### Computed maximum zone-centre phonon frequency without LO shift and minimum direct gap for crystals that contain lithium

Below are 11 crystals that contain lithium. The columns give their maximum zone-centre phonon frequency without LO shift and minimum direct gap. These values come from PBEsol calculations in SIESTA.

```
crystal     structure  max. phonon at Γ, no LO shift (cm⁻¹)  minimum direct gap (eV)
LiInF2         P4/mmm                                   181                    0.546
LiSbTe2          R-3m                                   225                    0.733
LiBiSe2          R-3m                                   245                    0.906
LiTaSe3           R3c                                   333                    0.795
Li4InAg3S4      P-43m                                   362                    1.087
NaLi2P        Heusler                                   377                    2.246
Li2PdSe2         Immm                                   449                    0.954
Li3P         P6_3/mmc                                   496                    2.074
LiInO2           Cmmm                                   563                    1.322
LiBS2             R3m                                   944                    1.095
LiTeH          Pmc2_1                                  1986                    1.909
```

The highest maximum zone-centre phonon frequency without LO shift belongs to LiTeH, with 1986 cm⁻¹. The lowest belongs to LiInF2, with 181 cm⁻¹. The minimum direct gap mostly grows with the maximum zone-centre phonon frequency without LO shift. A few crystals may break this pattern. LiBS2 and NaLi2P go against this tendency. LiBS2 has the higher maximum zone-centre phonon frequency without LO shift, 944 cm⁻¹ against 377 cm⁻¹. Yet its minimum direct gap is smaller, 1.095 eV against 2.246 eV.